### Table of mean nearest-neighbour distance and density for crystals that contain gold

This table lists the mean nearest-neighbour distance and density of 9 crystals that contain gold, which I calculated with PBE in VASP 6.6.1. The mean atomic mass follows from the chemical formula alone, so it is not a computed result.

| crystal | mean atomic mass (u) | mean nearest-neighbour distance (Å) | density (g/cm³) |
|---|---|---|---|
| ZnAu3 (P-6m2) | 164.07 | 2.774 | 15.808 |
| MgAu3 (P6_3/mmc) | 153.80 | 2.895 | 14.383 |
| AgAu2Sb (P-6m2) | 155.89 | 2.936 | 12.759 |
| Co3Ag3Au2Sn4 (P2/m) | 114.10 | 2.715 | 10.698 |
| CuAuSn4Bi4 (C2) | 157.13 | 2.890 | 9.348 |
| Zn6AgAu (R-3m) | 87.14 | 2.709 | 9.269 |
| ScCrAu2O4 (P-3m1) | 69.36 | 2.067 | 8.704 |
| CoAuSe2 (R3m) | 103.46 | 2.315 | 7.958 |
| KAuC2N2 (R-3) | 48.02 | 1.596 | 3.306 |

On the whole, a larger mean nearest-neighbour distance goes with a higher density in this table. Against this tendency, the density of AgAu2Sb (12.759 g/cm³) is lower than that of ZnAu3 (15.808 g/cm³), although AgAu2Sb has a larger mean nearest-neighbour distance (2.936 Å against 2.774 Å). Of all the crystals here, ZnAu3 has the highest density (15.808 g/cm³) and KAuC2N2 the lowest density (3.306 g/cm³).